## On the mean nearest-neighbour distance and density of crystals that contain oxygen

In the table that follows, 15 crystals that contain oxygen are listed together with their mean nearest-neighbour distance and density. These values were not measured but calculated, with PET-OMAD-S in UPET. No calculation was needed for the mean atomic mass, which was obtained from the formula of each crystal.

| crystal | structure | mean nearest-neighbour distance (Å) | mean atomic mass (u) | density (g/cm³) |
|---|---|---|---|---|
| SiGeO4 | P2_12_12 | 1.81 | 27 | 5.394 |
| SrWO3 | cubic perovskite | 2.15 | 64 | 8.469 |
| Al2O3 | Cmc2_1 | 1.73 | 20 | 2.541 |
| InSbO2 | R-3m | 2.46 | 67 | 6.710 |
| MoTeO6 | P4mm | 1.86 | 40 | 4.637 |
| NbAlO4 | P-4m2 | 1.90 | 31 | 5.207 |
| Li2TaSbO6 | P4/m | 2.05 | 41 | 6.090 |
| Sr2AlSbO6 | Fm-3m | 2.08 | 42 | 5.940 |
| LaIn2BO6 | R32 | 1.83 | 48 | 6.165 |
| ReW3O12 | Amm2 | 1.83 | 58 | 7.046 |
| K4PbO4 | P-1 | 2.34 | 48 | 3.810 |
| Si3GeO8 | Pmmm | 1.79 | 24 | 4.780 |
| AlWCO | P3m1 | 1.91 | 60 | 8.619 |
| ZrHfSi2O8 | C222 | 1.83 | 38 | 5.564 |
| ZrSnPb2O6 | R3m | 2.12 | 72 | 8.477 |

Where the density was higher, the mean atomic mass was mostly higher too. This did not hold for ZrHfSi2O8 and K4PbO4. The density of ZrHfSi2O8 was higher (5.564 g/cm³ against 3.810 g/cm³), while its mean atomic mass was lower (38 u against 48 u).

The lower density of K4PbO4 came from the space its atoms occupied. Its volume per atom of 20.71 Å³ exceeded the 11.29 Å³ of ZrHfSi2O8 by enough to outweigh the heavier atoms of K4PbO4, as density is the mean atomic mass divided by that volume. Similarly, SiGeO4 showed a higher density than MoTeO6 (5.394 g/cm³ and 4.637 g/cm³, respectively) and nevertheless a mean atomic mass that was lower (27 u and 40 u). MoTeO6 turned out less dense than SiGeO4 despite its heavier atoms, because they took up more room. The volumes per atom were 14.30 Å³ and 8.45 Å³, and since density is mass over volume per atom, this accounted for the result. Averaged over the 3 crystals that contain tungsten, the density came to 8.045 g/cm³, against 5.443 g/cm³ for the remaining crystals.